Band gap and lattice parameter c of crystals of space group R-3c

For 10 crystals of space group R-3c I computed the band gap and lattice parameter c with HSE06. The calculations were carried out in the unnamed plane-wave code, and the table summarizes the results.

| crystal | band gap (eV) | c (Å) |
|---|---|---|
| Ni3C | 0.0 | 12.68 |
| TeS3 | 0.0 | 12.80 |
| ScGaO3 | 5.7 | 12.87 |
| YGaO3 | 5.9 | 12.90 |
| LaGaO3 | 5.5 | 13.32 |
| Ga2O3 | 4.6 | 13.44 |
| SrSnO3 | 3.5 | 13.89 |
| SrHfO3 | 5.8 | 14.12 |
| Zr3O | 0.0 | 15.55 |
| CuAg2Sn3 | 0.0 | 16.25 |

The band gap and the lattice parameter c show no consistent relation across these crystals. Of the crystals in the table, 7 contain oxygen. Their band gap averages 4.4 eV, against 0.0 eV for all others. The band gap does not vary monotonically along the series ScGaO3 5.7 eV, YGaO3 5.9 eV, LaGaO3 5.5 eV, in which a single element moves down its group.